**A table of crystals of space group Cm with their net spin moment per atom and formation energy**

We start from a table of 8 crystals of space group Cm. The columns give the net spin moment per atom and formation energy, which were obtained from PBEsol calculations run in SIESTA 5.4.2. Unlike the other columns, the mean atomic mass was not calculated with the method above but worked out from the formula.

| crystal | net moment per atom (μB) | mean atomic mass (u) | formation energy (eV/atom) |
|---|---|---|---|
| CdFeSe2 | 0.0 | 81.55 | -0.114 |
| TiCrCN | 0.0 | 31.47 | -0.991 |
| FeNiB2 | 0.0 | 34.04 | -0.439 |
| FeCo3B4 | 0.1 | 34.49 | -0.453 |
| TiNb2MoO8 | 0.1 | 38.14 | -2.549 |
| CoCu4Ag | 0.2 | 70.16 | 0.223 |
| FeCo2NiB2 | 0.6 | 42.34 | -0.326 |
| CoNiCu | 0.7 | 60.39 | 0.081 |

There is a clear tendency here: where the mean atomic mass is higher, the formation energy is usually higher too. An exception appears with TiNb2MoO8 and FeNiB2. Although TiNb2MoO8 has the higher mean atomic mass (38.14 u against 34.04 u), its formation energy of -2.549 eV/atom is lower than the -0.439 eV/atom of FeNiB2. Splitting the table helps here. The 4 crystals that contain cobalt average -0.119 eV/atom in formation energy, while the rest average -1.023 eV/atom.